## Calculated density and band gap of crystals that contain zinc

Below are the density and band gap of 7 crystals that contain zinc. All values come from calculations with PBE in Quantum ESPRESSO 7.5.

```
crystal     structure  density (g/cm³)  band gap (eV)
Mg2ZnHgO4        P4mm            6.676            0.0
BaZnCd2O4      P4/mmm            6.438            0.0
ZnAg2O2        P2_1/c            6.929            0.0
MgZnSi2O6          R3            4.364            4.4
MgZnTe2         P-4m2            4.487            1.5
ZnCdPt2F12        P-1            5.836            2.0
CaZnF4       I4_1/amd            4.060            4.4
```

With 6.929 g/cm³, the density of ZnAg2O2 is the highest in the table. The density of CaZnF4, 4.060 g/cm³, is the lowest. As a tendency, a higher density goes with a smaller band gap. A few crystals may depart from it. Not every pair follows the tendency. ZnCdPt2F12 has the higher density (5.836 g/cm³, compared with 4.487 g/cm³ for MgZnTe2), yet its band gap is larger (2.0 eV, compared with 1.5 eV). Among the crystals, 4 contain oxygen. Their mean density is 6.102 g/cm³, while the other crystals have a mean of 4.794 g/cm³.